**Point defects in crystals that contain nitrogen: distance to the site's neighbours, change in volume per atom and substitution energy**

Listed here are 7 point defects in crystals that contain nitrogen together with their distance to the site's neighbours, change in volume per atom and substitution energy, each value having been calculated at the MACE-MPA-0 level in MACE.

```
crystal,crystal structure,defect,mean distance to neighbours (Å),change in volume (%),substitution energy (eV)
AlN,zinc blende,"Cd-doped, cell of 32 atoms",2.1844,1.8,4.885
YSc3AlN5,R3m,"C-doped, cell of 30 atoms",2.3416,0.9,3.650
Si5GeN8,Pm,"C-doped, cell of 42 atoms",1.7907,0.7,2.678
AlGaPN,Pm,"C-doped, cell of 32 atoms",2.0133,-0.3,2.004
GaN,wurtzite,"S-doped, −0.75% biaxial strain in the (0001) plane, cell of 36 atoms",2.2410,1.6,1.986
Sc2AlInN4,P2/m,"Ti-doped, −0.5% biaxial strain in the (001) plane, cell of 32 atoms",2.1031,-0.5,0.400
Sc3InN4,I4/mmm,"Sn-doped, cell of 32 atoms",2.2511,-0.4,0.321
```

The distance to the site's neighbours is largest for C-doped YSc3AlN5, with 2.3416 Å, and smallest for C-doped Si5GeN8, with 1.7907 Å. No clear relation between the change in volume per atom and the distance to the site's neighbours appears in this table.

Each defect is taken to be neutral, and its energy is for atoms exchanged with the pure elements.